## The band gap and effective electron mass of crystals of space group Cm from calculation

Below are the band gap and effective electron mass of 13 crystals of space group Cm, obtained from PBE calculations in CP2K. Before these calculations, the geometries were relaxed with PBEsol. The mean atomic mass is not a calculated result but follows directly from the chemical formula.

```
crystal	band gap (eV)	electron mass (mₑ)	mean atomic mass (u)
Cd6TeSe2S3	0.4	0.08	88.0
Al2Ga2Se5S	0.7	0.20	62.0
YSc3AlInN6	0.9	0.39	37.5
Al4SbAs3	0.9	0.12	56.8
AlGaSeS2	1.1	0.59	48.0
Sc3GaInN5	1.1	0.46	38.9
Na3AgH4O4	1.1	0.42	20.4
Al2Ga4AsP5	1.4	0.16	46.9
Mg3CdO4	2.0	0.29	31.2
YSc3Al2N6	2.1	0.66	30.1
AlGa5N6	2.2	0.20	38.3
Al2Ga2GeO8	3.0	0.33	30.3
Sc2AlGaO6	4.0	1.27	28.3
```

- Ordered by band gap, the crystals fall roughly into the reverse order of mean atomic mass.
- Compared with Na3AgH4O4, AlGa5N6 has a larger band gap (2.2 eV against 1.1 eV) but a higher mean atomic mass (38.3 u against 20.4 u), contrary to the trend.
- Of the crystals listed, 4 contain oxygen. Their band gap averages 2.5 eV, that of the others 1.2 eV.